## Computed work function and density of states near the Fermi level for films that contain niobium

The table lists the work function and density of states near the Fermi level of 18 films that contain niobium, calculated with PBE in VASP.

| crystal | crystal structure | film | work function (eV) | DOS within 0.2 eV of the Fermi level (states/eV per atom) |
|---|---|---|---|---|
| NbIr3(111) | Cu3Au type | 6.8 Å | 5.14 | 0.85 |
| NbSiAs(100) | P4/nmm | 10.5 Å | 4.42 | 0.43 |
| TiNbNi2Si4(100) | – | 8 Å, Nb at the surface | 4.37 | 0.52 |
| NbMnP(010) | Pnma | 5.4 Å | 4.28 | 0.87 |
| NbWSi4(010) | Cmmm | 16.1 Å | 4.28 | 0.37 |
| NbW2Si6(001) | C2/m | 13.5 Å | 4.24 | 0.44 |
| TaNbC2(11-20) | P-6m2 | 7.8 Å | 4.17 | 0.67 |
| TiNbC2(10-10) | R-3m | 4.5 Å | 4.15 | 0.72 |
| Nb2MnSi6(001) | C222 | 6.5 Å | 3.82 | 0.68 |
| HfNbN2(11-20) | P-6m2 | 4.6 Å | 3.80 | 0.73 |
| TaNb3V2N6(10-10) | P-62m | 4.3 Å | 3.78 | 0.85 |
| NbW(001) | P2_1/m | 5.3 Å | 3.77 | 1.11 |
| NbMo(100) | Cmmm | 6.5 Å | 3.73 | 1.93 |
| Hf3Nb2C5(001) | – | 12 Å, Nb at the surface | 3.69 | 0.17 |
| Nb2CN(010) | C2/m | 7.9 Å | 3.65 | 0.47 |
| TiNb2MoN4(11-20) | P-6m2 | 7.3 Å | 3.64 | 0.70 |
| ZrNb2N3(10-10) | – | 8 Å, Zr at the surface | 3.57 | 0.41 |
| NbNiSi(101) | P4_2/mmc | 13.2 Å | 3.47 | 0.92 |

Knowing the density of states near the Fermi level of a crystal in this table says little about its work function. Crystals that contain nitrogen, 5 in number, average 3.69 eV in work function, while the rest average 4.12 eV. The work function spans from 3.47 eV for NbNiSi(101) to 5.14 eV for NbIr3(111).